Calculated formation energy and volume per atom for crystals that contain gold

We calculated the formation energy and volume per atom of 6 crystals that contain gold with PW91, using VASP. The results are shown in the table below. The mean atomic mass is given for reference. It follows from the formula and is not something the calculations produce.

```
crystal          mean atomic mass (u)  formation energy (eV/atom)  volume per atom (Å³)
Hf4ZnAu (C2/m)                 162.72                     -0.3149                20.215
Hf2Ti2ZnAu (Cm)                119.18                     -0.2794                18.466
RbAuBr3 (C2/m)                 104.43                     -0.9732                36.222
Mn6AuIr (P-6m2)                 89.85                     -0.0472                12.058
CdAuGe8 (Cmmm)                  89.04                      0.1778                21.759
Ti4ZnAu (C2/m)                  75.64                     -0.2654                16.756
```

The formation energy spans a range from -0.9732 eV/atom for RbAuBr3 up to 0.1778 eV/atom for CdAuGe8. These are the lowest and highest values in the table. There is a tendency in the table: where the formation energy is higher, the mean atomic mass is usually lower. It is a tendency, not a strict law, so some crystals may not follow it. We can see an exception when we compare Hf4ZnAu with RbAuBr3. Hf4ZnAu has the higher formation energy (-0.3149 eV/atom against -0.9732 eV/atom), and yet its mean atomic mass of 162.72 u is higher than the 104.43 u of RbAuBr3. With PW91, calculated volumes are usually a little larger than measured ones. The densities are therefore slightly too low.